## Calculated values of density, mean nearest-neighbour distance and density of states near the Fermi level for crystals of space group P4mm

Calculations with r2SCAN in GPAW 26.7.0 were carried out for 9 crystals of space group P4mm. The resulting density, mean nearest-neighbour distance and density of states near the Fermi level are summarized in the table. The column of mean atomic masses is given by the formula of each crystal rather than by the calculations.

```
crystal     density (g/cm³)  mean nearest-neighbour distance (Å)  mean atomic mass (u)  DOS within 0.2 eV of the Fermi level (states/eV per atom)
TiCu2Mo                8.06                               2.6054                    68                                                      1.028
Hf2TaWN2              14.41                               2.2529                   125                                                      0.807
NbAlRhRu               9.19                               2.6193                    81                                                      0.606
Ti2TaWN2              10.99                               2.1723                    81                                                      0.796
LiSnS3                 2.98                               2.4917                    44                                                      0.356
TaCo3Ru3Mo            12.10                               2.5879                    95                                                      0.780
YMg2AsC                3.98                               2.3276                    45                                                      0.060
Zr2TaWN2              10.77                               2.2413                    96                                                      0.797
LiSnO3                 4.39                               2.0272                    35                                                      0.662
```

Values of the mean nearest-neighbour distance range from 2.0272 Å for LiSnO3 to 2.6193 Å for NbAlRhRu. No clear relation between density of states near the Fermi level and mean nearest-neighbour distance is apparent in this table. Along the series Ti2TaWN2 2.1723 Å, Zr2TaWN2 2.2413 Å, Hf2TaWN2 2.2529 Å, in which one element is replaced by the next member of its group, the mean nearest-neighbour distance rises at each step.